Crystals of space group Cmcm: band gaps

None of the values below were measured. The band gaps of these 8 crystals of space group Cmcm were calculated with GLLB-SC in GPAW 26.7.0. These values rest on structures that had already been relaxed with a different method, PBEsol. The mean atomic mass is not a result of the calculations. It follows directly from the chemical formula.

```
crystal	band gap (eV)	mean atomic mass (u)
MgZrO3	6.5	33
CsCuO	3.3	71
K2AuP	2.2	77
RbAuO2	3.1	79
K2AuAs	2.4	88
K2AuSb	2.2	99
Rb2AgSb	2.8	100
K2AuBi	2.2	121
```

Where the mean atomic mass is higher, the band gap is mostly smaller. Rb2AgSb and K2AuP go against this tendency. Rb2AgSb has the higher mean atomic mass (100 u against 77 u), yet its band gap is larger than that of K2AuP: 2.8 eV compared with 2.2 eV. Among the 3 crystals that contain oxygen, the mean band gap is 4.3 eV. For all the others it is 2.4 eV.